For 6 crystals that contain chlorine, we calculated the effective electron mass and minimum direct gap. The calculations used mBJ and were carried out in VASP. These calculations start from structures relaxed with PBE. The mean atomic mass is not a computed result. It follows directly from each formula.

| crystal | structure | electron mass (mₑ) | minimum direct gap (eV) | mean atomic mass (u) |
|---|---|---|---|---|
| CuAgCl2 | P4/mmm | 0.4 | 1.732 | 60.6 |
| NaAgCl2 | P4/mmm | 0.4 | 4.851 | 50.4 |
| LuBe2N2Cl | P-6m2 | 1.1 | 2.747 | 42.7 |
| LiAgCl2 | P4/mmm | 0.4 | 4.889 | 46.4 |
| BaCNClO | P2_1/m | 1.7 | 6.877 | 43.0 |
| RbClO4 | F-43m | 1.1 | 8.962 | 30.8 |

At the top of the minimum direct gap scale sits RbClO4, with 8.962 eV. At the bottom sits CuAgCl2, with 1.732 eV. Crystals with a higher mean atomic mass tend to have a smaller minimum direct gap. Compare LiAgCl2 with LuBe2N2Cl. The mean atomic mass is 46.4 u for LiAgCl2 and 42.7 u for LuBe2N2Cl. The minimum direct gap is 4.889 eV for LiAgCl2 and 2.747 eV for LuBe2N2Cl. So LiAgCl2 has the higher mean atomic mass but the larger minimum direct gap. On average, the minimum direct gap is 3.824 eV for the 3 crystals that contain silver. For the rest, it is 6.195 eV. LuBe2N2Cl and BaCNClO have nearly the same mean atomic mass, 42.7 u and 43.0 u. Their minimum direct gap differs clearly, 2.747 eV against 6.877 eV.